Here we look at 10 single layers. The table shows their band gap and ionisation energy. We calculated these values with WC, using GPAW.

```
crystal  band gap (eV)  ionisation energy (eV)
PdTe2              1.3                    5.19
AlBN2              3.4                    5.32
PdS2               1.3                    5.58
KF                 5.3                    5.99
HfPtS4             0.8                    6.00
PtSnS4             1.2                    6.08
PbI2               2.4                    6.31
Bi2S3              1.0                    6.37
TiSnS4             0.0                    6.49
HfSnS4             0.2                    6.53
```

Which crystal has the highest ionisation energy? The answer is HfSnS4, with 6.53 eV. The lowest ionisation energy is found for PdTe2, with 5.19 eV. Now compare the band gap with the ionisation energy. Crystals with a larger band gap mostly have a lower ionisation energy. This is a tendency, not a strict rule. Take KF and PdTe2 as a counterexample. Their band gap values are 5.3 eV and 1.3 eV. Their ionisation energy values are 5.99 eV and 5.19 eV. So KF has the larger band gap, but its ionisation energy is higher. Here is one more case that does not follow the tendency. It concerns PbI2 and HfPtS4. PbI2 has a larger band gap than HfPtS4 (2.4 eV and 0.8 eV). But PbI2 has a higher ionisation energy (6.31 eV and 6.00 eV). The table contains 3 crystals that contain tin. For these, the mean ionisation energy comes to 6.37 eV. For all others it comes to 5.82 eV.